### Calculated lattice parameter a and density of crystals with the antifluorite structure that contain sulfur

For 6 crystals with the antifluorite structure that contain sulfur, we worked out the lattice parameter a and density. The method was PET-OMat-S, and the program was UPET. The table shows the values. Unlike the other columns, the mean atomic mass is not calculated. It is taken from the formula.

```
crystal,mean atomic mass (u),a (Å),density (g/cm³)
Cs2S,99,8.2311,3.5
Rb2S,68,7.8361,2.8
Cu2S,53,5.5679,6.1
K2S,37,7.4700,1.8
Na2S,26,6.5680,1.8
Li2S,15,5.6973,1.7
```

- Cs2S has the largest lattice parameter a in the table, at 8.2311 Å. Cu2S has the smallest lattice parameter a, at 5.5679 Å.
- In most cases, a higher mean atomic mass goes with a larger lattice parameter a. There may be exceptions.
- Cu2S does not fit the trend when compared with Na2S. It has the higher mean atomic mass of the two (53 u and 26 u). However, its lattice parameter a is smaller (5.5679 Å and 6.5680 Å).
- In the series Li2S 5.6973 Å, Na2S 6.5680 Å, K2S 7.4700 Å, Rb2S 7.8361 Å, Cs2S 8.2311 Å, one element moves down its group. The lattice parameter a goes up every time.